Computed values of maximum zone-centre phonon frequency without LO shift and Drude plasma energy for crystals of space group P4/nmm

For this report, the maximum zone-centre phonon frequency without LO shift and Drude plasma energy of 13 crystals of space group P4/nmm were calculated with PBEsol using the unnamed plane-wave code, and the results are collected in the following table.

```
crystal  max. phonon at Γ, no LO shift (cm⁻¹)  Drude plasma energy (eV)
NiRuGe                                 285.76                      3.41
LaRuC                                  488.91                      3.53
NiIrGe                                 291.79                      3.56
NaMgGe                                 282.57                      3.98
ZrTaSi                                 357.82                      4.15
V2Pd                                   329.43                      4.56
TaVN                                   566.60                      5.05
TaRuN                                  582.52                      5.33
RuWN                                   641.61                      5.95
AgPt                                   189.44                      6.02
MgAlSi                                 362.47                      6.98
PtRu                                   237.59                      7.52
Cu2Ag                                  236.83                      7.93
```

At 641.61 cm⁻¹, the maximum zone-centre phonon frequency without LO shift of RuWN is the highest in the table, whereas AgPt has the lowest maximum zone-centre phonon frequency without LO shift, with 189.44 cm⁻¹. The Drude plasma energy does not follow the maximum zone-centre phonon frequency without LO shift in any obvious pattern across this set of crystals. A mean maximum zone-centre phonon frequency without LO shift of 596.91 cm⁻¹ is found for the 3 crystals that contain nitrogen, against 306.26 cm⁻¹ for all the others.